This table covers 10 aluminium-doped crystals. It shows change in volume per atom and distance to the site's neighbours. These were computed with PET-OMat-S, using UPET.

```
crystal,crystal structure,defect,change in volume (%),mean distance to neighbours (Å)
ZnCdO2,R3m,"Al-doped, cell of 28 atoms",-3.169,1.80
MnNiHO3,Cmc2_1,"Al-doped, cell of 24 atoms",-1.777,1.89
Mg2SiGeN4,P2_1,"Al-doped, cell of 32 atoms",-1.271,1.94
SiSnC2,R3m,"Al-doped, cell of 28 atoms",-2.095,1.98
GeC,zinc blende,"Al-doped, cell of 32 atoms",0.318,2.02
TiSiC2,R3m,"Al-doped, cell of 28 atoms",1.242,2.07
Cd3HgSe2S2,Pm,"Al-doped, cell of 32 atoms",-1.211,2.35
SiGe,Pmma,"Al-doped, cell of 32 atoms",0.880,2.46
Co3Ni2Si10,Immm,"Al-doped, cell of 30 atoms",3.608,2.50
ZnBe6Ni,R-3m,"Al-doped, cell of 32 atoms",3.748,2.55
```

Compare distance to the site's neighbours and change in volume per atom. In most cases, the crystal with the larger distance to the site's neighbours also has the larger change in volume per atom. Al-doped SiSnC2 and Al-doped MnNiHO3 are one exception. The distance to the site's neighbours of Al-doped SiSnC2 is larger (1.98 Å against 1.89 Å). But its change in volume per atom is smaller (-2.095 % against -1.777 %). Al-doped ZnBe6Ni has the largest distance to the site's neighbours, at 2.55 Å. Al-doped ZnCdO2 has the smallest, at 1.80 Å.